Using GPAW with PW91, I obtained minimum direct gaps for 10 crystals of space group I-42m. These are listed in the table. All structures used here had first been relaxed with r2SCAN. The column with the mean atomic mass comes from the formulas, not from the calculations.

| crystal | minimum direct gap (eV) | mean atomic mass (u) |
|---|---|---|
| ZnAg2SnS4 | 0.27 | 66.01 |
| Tl2CdGeTe4 | 0.47 | 138.03 |
| ZnAg2GeS4 | 0.59 | 60.25 |
| ZrHf2SnSe8 | 0.76 | 99.89 |
| Hf2InAgO6 | 1.20 | 67.57 |
| ZrHf2SnS8 | 1.27 | 68.62 |
| InAgSi2O6 | 1.31 | 37.49 |
| ZnAg2SiS4 | 1.31 | 54.68 |
| LaAl2BiO6 | 2.65 | 49.78 |
| ZrHf2SnO8 | 3.95 | 57.91 |

The largest value of minimum direct gap in this set, 3.95 eV, is that of ZrHf2SnO8. The smallest, 0.27 eV, is that of ZnAg2SnS4. In most cases a larger minimum direct gap goes along with a lower mean atomic mass. An exception is ZrHf2SnSe8: its minimum direct gap (0.76 eV) is larger than that of ZnAg2SnS4 (0.27 eV), yet its mean atomic mass (99.89 u) is higher than that of ZnAg2SnS4 (66.01 u). The series ZnAg2SiS4 1.31 eV, ZnAg2GeS4 0.59 eV, ZnAg2SnS4 0.27 eV shows the minimum direct gap falling at each step down the group.